For 11 crystals that contain nitrogen, the maximum zone-centre phonon frequency without LO shift, volume per atom and Young's modulus were calculated with HSE06 using the unnamed code, and the results are given below.

```
crystal  structure  max. phonon at Γ, no LO shift (cm⁻¹)  volume per atom (Å³)  Young's modulus (GPa)
Ta3MoN4      P-6m2                                   640                 10.47                    582
Ti3C2N      I4/mmm                                   693                  9.73                    547
TaMoN2        Pmma                                   673                 10.15                    520
TaCrN       P4/nmm                                   611                 10.89                    513
Hf3C2N      I4/mmm                                   646                 12.19                    502
Zr3C2N      I4/mmm                                   617                 12.56                    467
ZrTaN2        Pmma                                   675                 11.11                    455
GaIn4N5       R-3m                                   604                 11.85                    258
NbVN2         P3m1                                   681                 11.56                    165
Y3ZnN        Pm-3m                                   365                 21.75                    158
Zr2N2O      I4/mmm                                   758                 17.61                    119
```

The highest Young's modulus in the table is found for Ta3MoN4 (582 GPa), the lowest for Zr2N2O (119 GPa). The Young's modulus and the volume per atom largely run in opposite directions: the larger the volume per atom, the lower the Young's modulus in most cases.

An exception to this tendency is Zr3C2N: its volume per atom is larger than that of NbVN2 (12.56 Å³ against 11.56 Å³), yet its Young's modulus is higher (467 GPa against 165 GPa). Another exception is given by Hf3C2N and ZrTaN2. Although the volume per atom of Hf3C2N is larger than that of ZrTaN2 (12.19 Å³ against 11.11 Å³), the Young's modulus of Hf3C2N is higher (502 GPa against 455 GPa). When one element is exchanged for the next heavier member of its group, as in Ti3C2N 547 GPa, Zr3C2N 467 GPa, Hf3C2N 502 GPa, the Young's modulus increases at some steps and decreases at others.